The table we put together listed the bulk modulus and lattice parameter a of 8 crystals of space group P-43m, all calculated with LDA in Quantum ESPRESSO 7.5.

```
crystal	bulk modulus (GPa)	a (Å)
Al4AsP3	86.5	5.482
Al4SbAs3	69.7	5.755
Al4P3N	107.8	5.135
Si3C5	259.3	4.151
Al4Sb3As	60.4	5.988
Zn4TeSe3	67.5	5.679
Hg4Te3Se	51.4	6.360
Al4As3P	79.0	5.584
```

For bulk modulus, the range ran from 51.4 GPa for Hg4Te3Se up to 259.3 GPa for Si3C5. On the whole, lattice parameter a and bulk modulus pulled in opposite directions here. Where the lattice parameter a was larger, the bulk modulus was mostly lower. An exception we marked was Al4SbAs3. Its lattice parameter a of 5.755 Å was larger than the 5.679 Å of Zn4TeSe3, but its bulk modulus of 69.7 GPa came out higher than the 67.5 GPa of Zn4TeSe3.